The table lists 14 crystals of three elements with their mean nearest-neighbour distance and formation energy. All values were calculated with PBE in VASP.

```json
[
  {"crystal": "Ba3Cd2As4", "structure": "C2/m", "mean nearest-neighbour distance (Å)": 2.93, "formation energy (eV/atom)": -0.844},
  {"crystal": "K2PdAs2", "structure": "Cmcm", "mean nearest-neighbour distance (Å)": 2.85, "formation energy (eV/atom)": -0.519},
  {"crystal": "Li12AgHg3", "structure": "Pm-3m", "mean nearest-neighbour distance (Å)": 2.81, "formation energy (eV/atom)": -0.257},
  {"crystal": "GaNi6Sn", "structure": "P-6m2", "mean nearest-neighbour distance (Å)": 2.54, "formation energy (eV/atom)": -0.221},
  {"crystal": "Ni3Cu3Si2", "structure": "R-3m", "mean nearest-neighbour distance (Å)": 2.43, "formation energy (eV/atom)": -0.220},
  {"crystal": "SnSO", "structure": "P2_13", "mean nearest-neighbour distance (Å)": 2.32, "formation energy (eV/atom)": -0.763},
  {"crystal": "LaScO3", "structure": "P-3m1", "mean nearest-neighbour distance (Å)": 2.24, "formation energy (eV/atom)": -3.321},
  {"crystal": "Fe3NiP4", "structure": "Pm", "mean nearest-neighbour distance (Å)": 2.22, "formation energy (eV/atom)": -0.588},
  {"crystal": "Sc3AlN4", "structure": "P2_1/m", "mean nearest-neighbour distance (Å)": 2.18, "formation energy (eV/atom)": -1.672},
  {"crystal": "TaAgO3", "structure": "cubic perovskite", "mean nearest-neighbour distance (Å)": 2.16, "formation energy (eV/atom)": -1.986},
  {"crystal": "Li2Hf2O5", "structure": "P4/mmm", "mean nearest-neighbour distance (Å)": 2.15, "formation energy (eV/atom)": -2.754},
  {"crystal": "NiAgF4", "structure": "Cmmm", "mean nearest-neighbour distance (Å)": 1.99, "formation energy (eV/atom)": -1.441},
  {"crystal": "Si2Ge3C3", "structure": "P3m1", "mean nearest-neighbour distance (Å)": 1.96, "formation energy (eV/atom)": 0.424},
  {"crystal": "B2PN", "structure": "Ima2", "mean nearest-neighbour distance (Å)": 1.70, "formation energy (eV/atom)": -0.276}
]
```

The mean nearest-neighbour distance does not follow the formation energy in any clear way here. Of all crystals here, Si2Ge3C3 has the highest formation energy. Its value is 0.424 eV/atom. The lowest formation energy belongs to LaScO3, with -3.321 eV/atom.